Table of mean nearest-neighbour distance, density and band gap for crystals that contain indium

The following mean nearest-neighbour distance, density and band gap of 8 crystals that contain indium were calculated with SIESTA 5.4.2 at the PBE+D3 level. The mean atomic mass needs no calculation of the crystal and is derived from the formula alone.

| crystal | structure | mean nearest-neighbour distance (Å) | mean atomic mass (u) | density (g/cm³) | band gap (eV) |
|---|---|---|---|---|---|
| AlGaIn2N4 | Pm | 1.99 | 48 | 5.891 | 0.816 |
| In2SbAs | P3m1 | 2.73 | 107 | 5.422 | 0.000 |
| AlGa2InSb4 | P3m1 | 2.71 | 96 | 5.096 | 0.000 |
| InAlSb2 | R3m | 2.73 | 96 | 4.895 | 0.392 |
| AlGa2InAs4 | P3m1 | 2.51 | 73 | 4.831 | 0.000 |
| AlGaInAs3 | Cm | 2.51 | 73 | 4.754 | 0.276 |
| GaIn2P3 | Cm | 2.46 | 65 | 4.455 | 0.783 |
| AlGa2InP4 | P3m1 | 2.41 | 51 | 3.800 | 0.875 |

As a rule, though not strictly, the mean atomic mass falls as the band gap rises in this table. InAlSb2 and AlGa2InAs4 go against this tendency: InAlSb2 has the larger band gap (0.392 eV against 0.000 eV), yet its mean atomic mass is higher (96 u against 73 u). The mean band gap is 0.092 eV for the 3 crystals that contain arsenic and 0.573 eV for all others. PBE+D3 usually gives band gaps below the measured values.